# Calculated surface energy and density of states near the Fermi level of films with (11-20) faces

Below are 16 films with (11-20) faces with their surface energy and density of states near the Fermi level. The values come from PBEsol calculations run in the unnamed code.

| crystal | crystal structure | film | surface energy (J/m²) | DOS within 0.2 eV of the Fermi level (states/eV per atom) |
|---|---|---|---|---|
| ThPb(11-20) | R-3m | 3.5 Å | 1.1 | 0.88 |
| TaMoCN(11-20) | P-6m2 | 7.2 Å | 1.4 | 0.36 |
| MgSc2N(11-20) | P6_3/mmc | 6.4 Å | 1.4 | 1.00 |
| WSiC2(11-20) | P6_3mc | 7.7 Å | 2.2 | 0.48 |
| TiMoC2(11-20) | P-6m2 | 7.1 Å | 2.4 | 0.54 |
| Ta2AsP(11-20) | P-6m2 | 8.3 Å | 2.6 | 0.47 |
| NbVC2(11-20) | P-6m2 | 5.9 Å | 2.7 | 0.56 |
| MoP(11-20) | WC type | 11.2 Å | 2.7 | 0.73 |
| FeCo5(11-20) | P-6m2 | 6.1 Å | 2.8 | 0.95 |
| Co3Ru4(11-20) | R-3m | 6.5 Å | 3.0 | 1.36 |
| TiNbC(11-20) | P3m1 | 4.6 Å | 3.0 | 0.70 |
| Ti2VCN2(11-20) | P3m1 | 4.4 Å | 3.2 | 0.55 |
| TiTaC(11-20) | P3m1 | 9.2 Å | 3.3 | 0.77 |
| Nb4C3(11-20) | R-3m | 6.2 Å | 3.5 | 0.64 |
| TaWC(11-20) | P3m1 | 4.6 Å | 3.7 | 0.83 |
| HfB2(11-20) | P6/mmm | 7.8 Å | 4.0 | 0.44 |

The density of states near the Fermi level is highest for Co3Ru4(11-20), at 1.36 states/eV per atom, and lowest for TaMoCN(11-20), at 0.36 states/eV per atom. No clear trend links the densities of states near the Fermi level to the surface energies in these data.